### Computed density and entropy at 298 K of selected crystals that contain magnesium

For each of 11 crystals that contain magnesium, the table records the density and entropy at 298 K as calculated with PET-OMAD-S in UPET.

```
crystal                density (g/cm³)  entropy at 298 K (J/(K·mol of atoms))
LiMgN (half-Heusler)              2.44                                     14
K2Mg2SbP (Imma)                   2.75                                     36
Mg8GeSn3 (Pm-3m)                  3.52                                     34
YMg (CsCl type)                   3.54                                     37
MgTe (R3m)                        3.78                                     39
MgCdTe2 (P-4m2)                   4.82                                     44
MgCd2Te2S (I-4m2)                 4.87                                     42
Mg4Cu4Sn3Sb (P-43m)               5.92                                     35
Mg4NiAg3Sb4 (P-43m)               6.25                                     38
LiMgRhSn (F-43m)                  6.59                                     30
MgNiBi (half-Heusler)             8.22                                     36
```

No crystal in the table exceeds the density of MgNiBi, which is 8.22 g/cm³, and none falls below that of LiMgN, which is 2.44 g/cm³. The entropy at 298 K and the density show no clear relation in this table.